The table lists the density of states near the Fermi level and maximum atomic spin moment of 8 point defects in crystals that contain arsenic, calculated with r2SCAN in VASP 6.6.1.

```json
[
  {"crystal": "TaSiAs", "crystal structure": "P4/nmm", "defect": "Mn-doped, cell of 24 atoms", "DOS within 0.4 eV of the Fermi level (states/eV per atom)": 0.23, "max. spin moment of an atom (μB)": 3.18},
  {"crystal": "V2Al3As3", "crystal structure": "R32", "defect": "16.7% Mg", "DOS within 0.4 eV of the Fermi level (states/eV per atom)": 0.42, "max. spin moment of an atom (μB)": 1.94},
  {"crystal": "ScMnAsO", "crystal structure": "P4/nmm", "defect": "Sc interstitial, cell of 33 atoms", "DOS within 0.4 eV of the Fermi level (states/eV per atom)": 0.46, "max. spin moment of an atom (μB)": 3.56},
  {"crystal": "LiCoAs", "crystal structure": "P4/nmm", "defect": "25% Ga", "DOS within 0.4 eV of the Fermi level (states/eV per atom)": 0.50, "max. spin moment of an atom (μB)": 0.67},
  {"crystal": "CaCo2As2", "crystal structure": "I4/mmm", "defect": "Co vacancy, cell of 24 atoms", "DOS within 0.4 eV of the Fermi level (states/eV per atom)": 0.51, "max. spin moment of an atom (μB)": 0.86},
  {"crystal": "SrCo2As2", "crystal structure": "I4/mmm", "defect": "25% Si", "DOS within 0.4 eV of the Fermi level (states/eV per atom)": 0.52, "max. spin moment of an atom (μB)": 0.76},
  {"crystal": "BaFe2As2", "crystal structure": "I4/mmm", "defect": "Fe vacancy, cell of 24 atoms", "DOS within 0.4 eV of the Fermi level (states/eV per atom)": 0.62, "max. spin moment of an atom (μB)": 2.83},
  {"crystal": "Ti4As3", "crystal structure": "I-43d", "defect": "Mn-doped, cell of 28 atoms", "DOS within 0.4 eV of the Fermi level (states/eV per atom)": 0.71, "max. spin moment of an atom (μB)": 3.74}
]
```

The maximum atomic spin moment of Mn-doped Ti4As3, 3.74 μB, is the largest value in the table, and that of LiCoAs with 25% Ga, 0.67 μB, is the smallest. No clear connection between the maximum atomic spin moment and the density of states near the Fermi level can be seen in this table. The 3 crystals that contain cobalt have a mean maximum atomic spin moment of 0.76 μB, while the others have one of 3.05 μB.